**Point defects in crystals that contain indium compared by outward shift of the neighbours and defect formation energy**

Here we look at 14 point defects in crystals that contain indium. For each one, the outward shift of the neighbours and defect formation energy were computed with PBEsol, using Quantum ESPRESSO 7.5, and the results are collected in the table.

```
crystal      crystal structure                                             defect  mean outward shift of neighbours (Å)  defect formation energy (eV)
Al3InN4                   P3m1         Al vacancy (site 5 of 6), cell of 47 atoms                                  0.29                         9.136
GaInN2                    P3m1         Ga vacancy (site 2 of 2), cell of 31 atoms                                  0.24                         6.729
AlGaInN3                  P3m1         Ga vacancy (site 2 of 2), cell of 35 atoms                                  0.24                         7.552
AlGaIn2O6                   R3                In-on-Al antisite, cell of 40 atoms                                  0.16                         3.749
InBAs2                    P3m1         As vacancy (3-fold site), cell of 35 atoms                                  0.14                        -0.700
InTe                    I4/mcm         In vacancy (4-fold site), cell of 31 atoms                                  0.13                         1.608
InAs               zinc blende                In-on-As antisite, cell of 32 atoms                                  0.11                         1.778
YScIn2N4                P4/mmm                 Y-on-Sc antisite, cell of 32 atoms                                  0.07                         0.274
CaIn2                 P6_3/mmc                Ca-on-In antisite, cell of 36 atoms                                  0.03                         2.953
Al3Ga3In2N8                 Pm  Al-on-Ga antisite (site 1 of 3), cell of 32 atoms                                 -0.04                        -1.676
AlGa4InN6                 P3m1  Al-on-Ga antisite (site 1 of 4), cell of 36 atoms                                 -0.05                        -1.721
ScGa2InO6                   R3          O vacancy (site 2 of 2), cell of 39 atoms                                 -0.07                         4.186
Cr6InSi                   Pm-3                Si-on-In antisite, cell of 32 atoms                                 -0.10                        -2.894
GaIn2As3                 I-4m2                Ga-on-In antisite, cell of 30 atoms                                 -0.14                        -0.202
```

In this table, outward shift of the neighbours and defect formation energy tend to move in the same direction, with a larger outward shift of the neighbours in most cases pairing with a higher defect formation energy. The trend breaks for the As vacancy in InBAs2 and the O vacancy in ScGa2InO6: the As vacancy in InBAs2 has a larger outward shift of the neighbours (0.14 Å, against -0.07 Å for the O vacancy in ScGa2InO6), but the defect formation energy of the As vacancy in InBAs2 is lower, at -0.700 eV against 4.186 eV. For outward shift of the neighbours, the table runs from -0.14 Å for the Ga-on-In antisite in GaIn2As3 up to 0.29 Å for the Al vacancy in Al3InN4.

All defects are taken as neutral. Their energies refer to atoms exchanged with the pure elements.